# Computed mean nearest-neighbour distance, longitudinal speed of sound and bulk modulus of selected crystals of space group P3m1 that contain sulfur

The table below gives the mean nearest-neighbour distance, longitudinal speed of sound and bulk modulus of 8 crystals of space group P3m1 that contain sulfur, which I calculated with PET-OMat-S+D3(BJ) in UPET.

```
crystal      mean nearest-neighbour distance (Å)  longitudinal speed of sound (km/s)  bulk modulus (GPa)
Zn3TeS2                                   2.3744                                4.52               62.20
ZnHgS2                                    2.3848                                3.87               62.16
Zn2TeS                                    2.4133                                4.19               59.39
Zn3CdTe2SeS                               2.5139                                3.68               50.72
CdHgS2                                    2.5475                                3.56               57.01
Mg3Zn3Te5S                                2.6056                                3.84               45.50
Cd2TeS                                    2.6145                                3.42               47.10
Hg2TeS                                    2.6330                                2.71               44.26
```

Where the bulk modulus is higher, the mean nearest-neighbour distance tends to be smaller. CdHgS2 and Zn3CdTe2SeS go against this: CdHgS2 has the higher bulk modulus of the two (57.01 GPa against 50.72 GPa), yet its mean nearest-neighbour distance is larger (2.5475 Å against 2.5139 Å). Zn3TeS2 has the highest bulk modulus in the table, at 62.20 GPa, and Hg2TeS the lowest, at 44.26 GPa.